Calculations with SevenNet-0, run in SevenNet, provide the elastic constant C44 and Poisson's ratio of the 9 crystals of space group R3 listed below.

\begin{tabular}{lrr}
\hline
crystal & C44 (GPa) & Poisson's ratio \\
\hline
LaFe2BiO6 & 51.0 & 0.27 \\
LuSc2AlO6 & 85.3 & 0.30 \\
ZrTiZn2O6 & 36.5 & 0.31 \\
ZrHf3W2N6 & 84.3 & 0.31 \\
GaInBi2O6 & 36.7 & 0.33 \\
LaScAlBiO6 & 30.9 & 0.34 \\
In3SbO6 & 44.5 & 0.34 \\
CsNaPb2F6 & 14.0 & 0.37 \\
Si4GeSn3 & 16.0 & 0.37 \\
\hline
\end{tabular}

Those 6 crystals in the table that contain oxygen average 0.32 in Poisson's ratio, while the others average 0.35. A higher Poisson's ratio is usually accompanied by a lower elastic constant C44 in this table. Not every crystal fits. In3SbO6 has a higher Poisson's ratio than ZrTiZn2O6 (0.34 against 0.31), but a higher elastic constant C44 (44.5 GPa against 36.5 GPa).